Table of band gap and electron affinity for films that contain oxygen

The table covers 12 films that contain oxygen. For each one it lists the band gap and electron affinity, as calculated in CP2K with PBE. Before these calculations, the structures had been relaxed with PBEsol, which is not the method used for the values here.

| crystal | crystal structure | film | band gap (eV) | electron affinity (eV) |
|---|---|---|---|---|
| Zn2Te3O8(001) | C2/c | 5.8 Å | 3.27 | 2.5 |
| AlHO2(010) | Pnma | 5.7 Å | 4.43 | 2.8 |
| ZnWO4(001) | P2/c | 7.4 Å | 2.14 | 5.5 |
| TiO2(001) | P2_1/c | 4.9 Å | 2.81 | 4.7 |
| HfTiO4(100) | C2/m | 5.0 Å | 2.32 | 3.6 |
| GaInO3(0001) | R-3 | 18.8 Å | 1.71 | 4.6 |
| GaPO4(100) | I-4 | 9.9 Å | 3.29 | 5.2 |
| HfSnO4(010) | P2_1/c | 7.2 Å | 2.37 | 5.3 |
| NbGaO4(010) | Cmmm | 13.4 Å | 1.88 | 5.4 |
| NbAlO4(001) | C2/m | 18.5 Å | 3.25 | 3.7 |
| HfSiO4(010) | Cmmm | 16.3 Å | 1.41 | 5.9 |
| LiNbO3(11-20) | R-3 | 7.8 Å | 3.78 | 3.2 |

Here band gap and electron affinity tend to go in opposite directions: where the band gap is larger, the electron affinity is mostly smaller. The tendency does not hold everywhere. Take GaPO4(100) and HfTiO4(100): GaPO4(100) has the larger band gap, 3.29 eV against 2.32 eV, but its electron affinity of 5.2 eV is larger than the 3.6 eV of HfTiO4(100). Look also at HfSnO4(010) and GaInO3(0001). The band gap is larger for HfSnO4(010), with 2.37 eV against 1.71 eV for GaInO3(0001). The electron affinity of HfSnO4(010), however, is larger: 5.3 eV for HfSnO4(010) against 4.6 eV for GaInO3(0001). The largest electron affinity in the table belongs to HfSiO4(010), at 5.9 eV, and the smallest to Zn2Te3O8(001), at 2.5 eV. Zn2Te3O8(001) and GaPO4(100) have nearly the same band gap, 3.27 eV and 3.29 eV, but clearly different electron affinities: 2.5 eV and 5.2 eV.